Below are the elastic constant C12, longitudinal speed of sound, mean nearest-neighbour distance and Debye temperature of 6 crystals that contain lead. They were calculated, not measured. The method was SevenNet-l3i5, and the program was SevenNet 0.13.0.

```
crystal	structure	C12 (GPa)	longitudinal speed of sound (km/s)	mean nearest-neighbour distance (Å)	elastic Debye temperature (K)
GePb	zinc blende	30	2.3	2.79	73.30
Pb3Te2S	P-3m1	25	3.0	3.16	170.72
PbS	rock salt	21	3.4	3.00	204.37
KPbF3	cubic perovskite	18	3.8	2.62	225.52
HfPbO3	cubic perovskite	91	5.2	2.25	391.01
Ba2TiPbO6	Fm-3m	88	5.8	2.20	445.62
```

The mean nearest-neighbour distance and the longitudinal speed of sound tend to move in opposite directions. This holds for most entries. Pb3Te2S does not fit this pattern when set beside GePb. Its mean nearest-neighbour distance is larger, 3.16 Å against 2.79 Å. Its longitudinal speed of sound is higher, 3.0 km/s against 2.3 km/s. The mean nearest-neighbour distance ranges from 2.20 Å for Ba2TiPbO6 to 3.16 Å for Pb3Te2S.